### Crystals that contain silver: calculated volume per atom and density

For 18 crystals that contain silver, the volume per atom and density were calculated with SevenNet-l3i5 using SevenNet 0.13.0, and the results are collected in the table below.

```
crystal     structure  volume per atom (Å³)  density (g/cm³)
YAgSO            P3m1                 22.65             4.49
AgCl         P6_3/mmc                 26.22             4.54
BaAg2GeS4       I-42m                 24.52             4.69
NaAgPdH4        I-4m2                 11.85             4.83
Li2AgGe          R-3m                 15.57             5.18
Ba2LiAgF6       Fm-3m                 15.71             5.32
BeAg4O6          R-3m                 15.00             5.40
InAgSe2         I-42d                 29.04             5.44
Ag2S             Cmcm                 22.37             6.13
AlAgTe2          R-3m                 25.33             6.39
LiTaNbAgO6         R3                 12.06             6.67
LaAgSb2        P4/nmm                 26.93             7.56
AgAuSn2          Pnnm                 23.77             9.47
Ag5PdSn2         Pmm2                 18.87             9.71
AgRh           P4/mmm                 16.16            10.83
Cu4AgPt            Pm                 13.53            11.40
Cu4AgIr            Pm                 13.38            11.46
Ag2Pt          I4/mmm                 17.17            13.24
```

There is no obvious connection between the density and the volume per atom of these crystals. Density is the mean atomic mass divided by the volume per atom. With the mass in u and the volume in Å³, multiplying by 1.6605 gives the density in g/cm³. For BeAg4O6, the density is 5.40 g/cm³ and the volume per atom 15.00 Å³. For InAgSe2, the figures are 5.44 g/cm³ and 29.04 Å³, so a similar density comes with a clearly different volume per atom.